**A table of computed Fermi velocity and density of states near the Fermi level for crystals of two elements**

Computed values of the Fermi velocity and density of states near the Fermi level are given for 13 crystals of two elements. We used PBEsol within CP2K. The crystal structures were relaxed beforehand with r2SCAN. The mean atomic mass is not a computed result. It follows directly from the chemical formula.

| crystal | mean atomic mass (u) | mean Fermi velocity (×10⁵ m/s) | DOS within 0.2 eV of the Fermi level (states/eV per atom) |
|---|---|---|---|
| PdTe (NiAs type) | 117.01 | 5.795 | 0.52 |
| W2Mo (Fmmm) | 154.54 | 7.690 | 0.50 |
| Cu3Pd (Cu3Au type) | 74.26 | 6.718 | 0.40 |
| CrTe (NiAs type) | 89.80 | 3.938 | 0.45 |
| MnFe (CsCl type) | 55.39 | 3.109 | 1.18 |
| PdSe (wurtzite) | 92.70 | 4.661 | 0.87 |
| Al3Co (P4/mmm) | 34.97 | 5.761 | 0.45 |
| VN (rock salt) | 32.47 | 4.447 | 0.82 |
| VPt (Pmma) | 123.01 | 3.161 | 0.97 |
| Ta2V (I4/mmm) | 137.61 | 3.957 | 1.54 |
| Ga2Au (antifluorite) | 112.14 | 11.124 | 0.31 |
| NbRh (P4/mmm) | 97.91 | 6.182 | 0.81 |
| HfN (rock salt) | 96.25 | 10.864 | 0.30 |

We observe an inverse trend between the density of states near the Fermi level and the Fermi velocity. Exceptions may occur. An exception appears for NbRh and CrTe. Their densities of states near the Fermi level are 0.81 states/eV per atom and 0.45 states/eV per atom, so the density of states near the Fermi level of NbRh is higher. Their Fermi velocities are 6.182 ×10⁵ m/s and 3.938 ×10⁵ m/s, so the Fermi velocity of NbRh is higher. The 3 crystals that contain vanadium have a mean Fermi velocity of 3.855 ×10⁵ m/s. The remaining crystals average 6.584 ×10⁵ m/s.